### Results for crystals that contain arsenic: density and volume per atom

Below are 14 crystals that contain arsenic with their density and volume per atom. All values were calculated with TPSS in VASP 6.6.1.

```
crystal              density (g/cm³)  volume per atom (Å³)
Li5HfAs2N (P4/mmm)               4.6                 15.06
BaTaAsO2 (P4/mmm)                7.8                 18.14
GaBAs2 (P-4m2)                   5.2                 18.24
GaInAsN (P3m1)                   6.0                 18.95
GaAl3As4 (P-43m)                 4.0                 23.25
ErAs (rock salt)                 8.4                 24.07
Al2GaSbAs2 (P3m1)                4.3                 25.44
BeCdSn2As4 (I-42m)               5.4                 25.53
Mg2AsTe2 (P6_3/mmc)              4.9                 25.74
GaInAs2 (P-4m2)                  5.3                 26.17
AlGaIn4As6 (Cm)                  5.1                 27.11
Y4As2Se3 (P-6m2)                 4.9                 27.79
AlBiAsP (P3m1)                   5.1                 28.05
AlIn2SbAs2 (Cm)                  5.0                 29.03
```

As far as this table goes, knowing the volume per atom of a crystal tells you little about its density. Remember that density equals mean atomic mass divided by volume per atom. In units of u and Å³, the quotient times 1.6605 is the density in g/cm³.